For each of 10 films with (001) faces, the file records the work function, surface energy and density of states near the Fermi level as calculated with PBEsol using VASP 6.6.1.

```
crystal       crystal structure    film  work function (eV)  surface energy (J/m²)  DOS within 0.2 eV of the Fermi level (states/eV per atom)
ReMo2(001)                 Fmmm   6.6 Å               4.817                  3.274                                                        1.2
Zr2TiN3(001)               Immm  14.1 Å               2.918                  2.862                                                        0.5
W2Mo5(001)                 C2/m  15.5 Å               4.011                  3.663                                                        0.7
TiAu4(001)                 I4/m   7.9 Å               4.623                  1.691                                                        0.6
ReW2(001)                  Fmmm  19.9 Å               5.037                  3.634                                                        0.9
HfCuGe(001)              I4/mmm  13.3 Å               3.468                  1.964                                                        0.4
NiW2(001)                I4/mmm   8.3 Å               4.042                  3.547                                                        1.1
Ir(001)                     fcc  17.3 Å               5.676                  3.362                                                        1.0
HfNi2Si(001)               Pmma  18.1 Å               4.122                  2.704                                                        0.7
Ti3CN2(001)                Immm   9.0 Å               3.081                  2.949                                                        0.5
```

As a rule, though not without exception, a larger work function is accompanied by a higher density of states near the Fermi level in this set. One counter-example is TiAu4(001), whose work function of 4.623 eV is larger than the 4.042 eV of NiW2(001). Even so, its density of states near the Fermi level is lower, at 0.6 states/eV per atom compared with 1.1 states/eV per atom. For W2Mo5(001) and NiW2(001), the work function is much the same, 4.011 eV as against 4.042 eV. The density of states near the Fermi level is not: 0.7 states/eV per atom for W2Mo5(001) and 1.1 states/eV per atom for NiW2(001).